Calculated minimum optical phonon frequency, mean nearest-neighbour distance and maximum zone-centre phonon frequency without LO shift for crystals that contain hafnium

This table holds calculated minimum optical phonon frequency, mean nearest-neighbour distance and maximum zone-centre phonon frequency without LO shift for 9 crystals that contain hafnium. The method was PBE, run in the unnamed code.

| crystal | min. optical phonon at Γ (cm⁻¹) | mean nearest-neighbour distance (Å) | max. phonon at Γ, no LO shift (cm⁻¹) |
|---|---|---|---|
| Hf3C3N8 (Imm2) | -138 | 1.562 | 1274.32 |
| HfSe2O6 (P2_1/c) | 25 | 1.757 | 889.08 |
| KHf2AlO6 (Fm-3m) | -313 | 2.234 | 848.52 |
| Hf3Ge3N8 (R3) | 59 | 1.911 | 803.92 |
| HfTiGe2O8 (Immm) | 80 | 1.948 | 787.72 |
| Ba2HfNbO6 (P4/mmm) | 81 | 2.243 | 647.25 |
| Hf2Mo5N7 (C2/m) | -101 | 2.141 | 597.14 |
| HfSi2Ge3 (Cm) | -83 | 2.454 | 387.24 |
| HfTiSi (P6_3/mmc) | 106 | 2.688 | 336.76 |

On the whole, a crystal with a higher maximum zone-centre phonon frequency without LO shift has a smaller mean nearest-neighbour distance. This is a tendency, not a law. Compare KHf2AlO6 and HfTiGe2O8. KHf2AlO6 has the higher maximum zone-centre phonon frequency without LO shift, 848.52 cm⁻¹ against 787.72 cm⁻¹. But its mean nearest-neighbour distance, 2.234 Å, is larger than the 1.948 Å of HfTiGe2O8. Of all the crystals here, HfTiSi has the largest mean nearest-neighbour distance: 2.688 Å. At the other end sits Hf3C3N8, with 1.562 Å. Some frequencies in the table are negative. By convention these are imaginary frequencies. Where one appears, the structure is not stable in this form.